A table of electron affinity, minimum direct gap and ionisation energy for films that contain silicon

In this example we look at 13 films that contain silicon. For each of them the table gives the electron affinity, minimum direct gap and ionisation energy, all calculated with r2SCAN using GPAW.

```
crystal         crystal structure                               film  electron affinity (eV)  minimum direct gap (eV)  ionisation energy (eV)
TiSiO4(010)                  Cmmm                              6.3 Å                   6.158                    1.883                    8.04
Si2Ge2Cl(0001)                  –  13 Å, H-capped, Cl at the surface                   5.402                    0.947                    6.14
BeSiAs2(110)                I-42d                             11.3 Å                   4.737                    1.327                    5.44
SnSiO4(010)              P2_12_12                              4.9 Å                   4.685                    3.724                    8.41
ZrSiSe(100)                P4/nmm                              7.2 Å                   4.645                    0.254                    4.85
ZnSiAsP(010)                   Cc                              3.9 Å                   4.316                    1.561                    5.85
SiO2(110)                  C222_1                             13.2 Å                   4.126                    2.452                    6.58
SiSn(0001)                  P-6m2                   20.9 Å, H-capped                   3.960                    0.478                    4.44
SiGe2(101)               I4_1/amd                   11.6 Å, H-capped                   3.333                    1.296                    4.57
SiGe(11-20)                 P-6m2                   11.7 Å, H-capped                   3.324                    1.824                    4.60
Mg2Si(110)           antifluorite                              4.5 Å                   3.023                    0.858                    3.88
HfSiC2(11-20)                 R3m                              8.3 Å                   2.875                    1.092                    3.84
Si2N2O(110)                Cmc2_1                             18.9 Å                   2.531                    4.570                    6.93
```

There is a clear trend between the ionisation energy and the minimum direct gap. On the whole, the crystals with a higher ionisation energy also show a larger minimum direct gap. An exception can be found in Si2Ge2Cl(0001) and SiGe(11-20). With 6.14 eV, Si2Ge2Cl(0001) has a higher ionisation energy than SiGe(11-20) with 4.60 eV, yet its minimum direct gap (0.947 eV) is smaller than the minimum direct gap of SiGe(11-20) (1.824 eV).

A second exception comes from ZrSiSe(100) and HfSiC2(11-20). Of the two, ZrSiSe(100) has the higher ionisation energy, 4.85 eV against 3.84 eV, yet its minimum direct gap of 0.254 eV is smaller than the 1.092 eV of HfSiC2(11-20). Reading down the column, we find that the minimum direct gap is largest for Si2N2O(110), at 4.570 eV, and smallest for ZrSiSe(100), at 0.254 eV. If we separate the crystals that contain oxygen from the others, we find a mean minimum direct gap of 3.157 eV for these 4 and 1.071 eV for the remaining ones.